**Calculated minimum direct gaps of crystals that contain selenium**

This table summarizes minimum direct gaps of 12 crystals that contain selenium, as computed at the LDA level with FLEUR. Prior to these calculations, the geometries were relaxed using PBEsol. Mean atomic masses follow directly from the chemical formulae and were not computed.

| crystal | minimum direct gap (eV) | mean atomic mass (u) |
|---|---|---|
| PbSe (rock salt) | 0.15 | 143.1 |
| Cd4TeSe3 (Pmm2) | 0.17 | 101.8 |
| ZrSe2 (P4_2/nmc) | 0.42 | 83.1 |
| Pb3Te2Se (P-6m2) | 0.52 | 159.3 |
| Zn4CdSe5 (R3m) | 0.65 | 76.9 |
| MgCd3Se2S2 (P3m1) | 0.71 | 72.9 |
| MgPbSe2 (R-3m) | 0.77 | 97.4 |
| BaCuSeF (P4/nmm) | 1.31 | 74.7 |
| AlCuSe2 (R-3m) | 1.63 | 62.1 |
| Cs2SeBr6 (Fm-3m) | 1.97 | 91.6 |
| Ca3Te2Se (P-6m2) | 2.36 | 75.7 |
| Mg3SeS2 (I-4m2) | 2.76 | 36.0 |

Where the mean atomic mass is higher, the minimum direct gap is usually smaller. Compared with MgCd3Se2S2, Cs2SeBr6 has a higher mean atomic mass (91.6 u versus 72.9 u) and yet a larger minimum direct gap (1.97 eV versus 0.71 eV). Among the 3 crystals that contain lead, the mean minimum direct gap is 0.48 eV. For all others it is 1.33 eV. With 2.76 eV, the minimum direct gap of Mg3SeS2 is the largest in the set. At the other end, PbSe has 0.15 eV. Nearly the same mean atomic mass (76.9 u, 75.7 u) does not imply similar minimum direct gap, as Zn4CdSe5 (0.65 eV) and Ca3Te2Se (2.36 eV) show.